Calculated values of work function and mean nearest-neighbour distance for films with (11-20) faces

For 8 films with (11-20) faces, the following table gives the work function and mean nearest-neighbour distance. These values come from calculations with PBE, carried out in VASP.

```
crystal          crystal structure                    film  work function (eV)  mean nearest-neighbour distance (Å)
Nb2C(11-20)              CdI2 type                   6.3 Å                3.35                               2.1110
AlCu(11-20)                   R-3m                   8.3 Å                4.46                               2.5690
HfMoN2(11-20)                P-6m2                   9.0 Å                3.91                               2.1130
NiAuSn2(11-20)               P-3m1                   4.2 Å                4.22                               2.5882
FeNi(11-20)                   R-3m                   3.8 Å                4.24                               2.3765
TiMoN2(11-20)                P-6m2                   7.2 Å                4.02                               2.0409
NiRu(11-20)                   R-3m                   3.9 Å                4.52                               2.4290
Nb2Mo3N5(11-20)                  –  7 Å, Nb at the surface                4.03                               2.1268
```

NiRu(11-20) stands out with a work function of 4.52 eV, the largest in the table, while the work function of Nb2C(11-20), at 3.35 eV, is the smallest. Crystals with a larger work function tend to have a larger mean nearest-neighbour distance as well, although this is a tendency rather than a strict rule. Compare NiRu(11-20) with NiAuSn2(11-20): NiRu(11-20) has the larger work function, 4.52 eV against 4.22 eV, while its mean nearest-neighbour distance of 2.4290 Å is smaller than the 2.5882 Å of NiAuSn2(11-20).